## Computed change in volume per atom and substitution energy for silicon-doped crystals

We calculated the change in volume per atom and substitution energy of 10 silicon-doped crystals with PET-OMat-S+D3(BJ) in UPET 0.3.1. The table collects the results.

\begin{tabular}{lrrrr}
\hline
crystal & crystal structure & defect & change in volume (\%) & substitution energy (eV) \\
\hline
Li2AlInSe4 & I-4 & Si-doped, cell of 32 atoms & -0.5 & 1.789 \\
In4As3P & P-43m & Si-doped, cell of 32 atoms & 0.4 & 1.306 \\
GaInSbP & P3m1 & Si-doped, cell of 32 atoms & 0.1 & 1.138 \\
Ga2SeS & P3m1 & Si-doped, cell of 32 atoms & -0.1 & 1.065 \\
Al2Ga3In3As8 & P3m1 & Si-doped, cell of 48 atoms & -0.1 & 1.030 \\
Al2InN3 & P3m1 & Si-doped, cell of 36 atoms & -0.8 & 0.983 \\
SbAs3Te6 & P2\_1/m & Si-doped, cell of 40 atoms & -0.6 & -0.040 \\
Al2GaB3P3N3 & P-62m & Si-doped, cell of 36 atoms & -2.7 & -0.435 \\
ScAlGa2N4 & P-42m & Si-doped, cell of 32 atoms & -1.7 & -1.508 \\
Ge3N4 & Fd-3m & Si-doped, cell of 28 atoms & -1.6 & -1.805 \\
\hline
\end{tabular}

Where the substitution energy is higher, the change in volume per atom is mostly larger as well. One exception is Si-doped Li2AlInSe4, whose substitution energy (1.789 eV) is higher than that of Si-doped GaInSbP (1.138 eV) while its change in volume per atom (-0.5 %) is smaller than that of Si-doped GaInSbP (0.1 %). Only neutral defects are treated, and atoms are exchanged with the pure elements.